Overview of elastic constant C44 and transverse speed of sound in crystals that contain ruthenium

This table lists the elastic constant C44 and transverse speed of sound of 9 crystals that contain ruthenium, as calculated with PBEsol in GPAW 26.7.0.

| crystal | C44 (GPa) | transverse speed of sound (km/s) |
|---|---|---|
| AlGaRu2 (Heusler) | 133 | 3.43 |
| Al4CoRh2Ru (P4mm) | 128 | 3.96 |
| NbRuGe (P-6m2) | 69 | 3.08 |
| ZnRu2Si (P4/mmm) | 133 | 3.39 |
| Nb2RuMo (P4/mmm) | 81 | 3.13 |
| TaRuGe (P-6m2) | 69 | 2.69 |
| NiRu2Si2Ge (P4/mmm) | 76 | 3.09 |
| TiRu2Mo (P4/mmm) | 118 | 3.32 |
| TiRuTe (half-Heusler) | 58 | 2.67 |

The 3 crystals that contain germanium have a mean elastic constant C44 of 71 GPa, the others one of 108 GPa. The table shows a tendency for a higher transverse speed of sound to go along with a higher elastic constant C44. Not every pair follows this. For Al4CoRh2Ru, the transverse speed of sound is higher than for ZnRu2Si (3.96 km/s against 3.39 km/s), but the elastic constant C44 is lower (128 GPa against 133 GPa).